The table lists the band gaps of 8 crystals with the rock-salt structure, calculated with r2SCAN in Quantum ESPRESSO. The geometries come from an earlier relaxation with PBEsol. Mean atomic mass comes from the formula, not from the calculations.

```
crystal	band gap (eV)	mean atomic mass (u)
ScN	0.32	29.48
MnS	0.00	43.50
ZrC	0.00	51.62
NaI	4.53	74.95
CsF	6.18	75.95
CsCl	5.51	84.18
CsBr	4.91	106.41
CsI	4.56	129.91
```

For CsF 6.18 eV, CsCl 5.51 eV, CsBr 4.91 eV, CsI 4.56 eV, where only one element changes down its group, the band gap declines at each step. Broadly, mean atomic mass and band gap rise together, so a higher mean atomic mass usually means a larger band gap. Compare CsI and CsF: the mean atomic mass is 129.91 u against 75.95 u, so higher for CsI, but the band gap of CsI, 4.56 eV, is smaller than the 6.18 eV of CsF.